The table below lists the gap between filled and empty levels and maximum atomic spin moment of 9 point defects in crystals that contain cadmium, all calculated with r2SCAN+rVV10 in VASP 6.6.1. We take the structures as relaxed with PBEsol, a separate method from the one behind the tabulated values.

| crystal | crystal structure | defect | gap between filled and empty levels (eV) | max. spin moment of an atom (μB) |
|---|---|---|---|---|
| Zn3CdSeS3 | R3m | Bi-doped, cell of 32 atoms | 0.33 | 0.4 |
| CdF2 | I4/mmm | 6.25% O, −1.2% biaxial strain in the (001) plane | 0.00 | 0.6 |
| Cd4Te3Se | R3m | 25% V | 0.00 | 2.6 |
| YCd2BiBr2O4 | Pm | 25% S | 0.43 | 0.4 |
| ZnCdSiO4 | I2_12_12_1 | Zn-on-Si antisite, cell of 28 atoms | 0.05 | 0.4 |
| CdAs2O6 | P-31m | As vacancy, cell of 26 atoms | 0.62 | 0.6 |
| Mg6ZnCdO8 | P4/mmm | As-doped, cell of 32 atoms | 0.00 | 0.3 |
| AlInCdO4 | R3m | In vacancy, cell of 27 atoms | 0.00 | 0.4 |
| CdHgPI | Pmm2 | Hg vacancy, cell of 31 atoms | 0.57 | 0.4 |

We find no clear pattern linking the gap between filled and empty levels to the maximum atomic spin moment in this set.